## Data for nitrogen interstitials: gap between filled and empty levels and maximum atomic spin moment

Calculations with PBE in SIESTA were performed for 10 nitrogen interstitials, and the resulting gap between filled and empty levels and maximum atomic spin moment are collected in the table below. The crystal structures had been relaxed with PBEsol before these calculations.

| crystal | crystal structure | defect | gap between filled and empty levels (eV) | max. spin moment of an atom (μB) |
|---|---|---|---|---|
| Hf3N4 | I-43d | N interstitial, cell of 29 atoms | 0.000 | 0.221 |
| ScAlN2 | P4/mmm | N interstitial, cell of 33 atoms | 0.000 | 0.261 |
| RbC2N3 | Pbcm | N interstitial, cell of 25 atoms | 0.832 | 0.297 |
| ScAlIn2N4 | C2/m | N interstitial, cell of 33 atoms | 0.577 | 0.311 |
| GaN | R-3m | N interstitial, cell of 29 atoms | 0.000 | 0.324 |
| Hf3Ge3N8 | R3 | N interstitial, cell of 29 atoms | 0.392 | 0.357 |
| Si3N4 | P6_3/m | N interstitial, cell of 29 atoms | 0.687 | 0.376 |
| Hf2SN2 | Immm | N interstitial, cell of 26 atoms | 0.411 | 0.398 |
| Ge3N4 | P6_3/m | N interstitial, cell of 29 atoms | 0.412 | 0.405 |
| BN | wurtzite | N interstitial, cell of 37 atoms | 0.000 | 0.516 |

The maximum atomic spin moment and the gap between filled and empty levels do not appear to be related in any clear way here. The smallest maximum atomic spin moment is obtained for the N interstitial in Hf3N4, with 0.221 μB, and the largest for the N interstitial in BN, with 0.516 μB.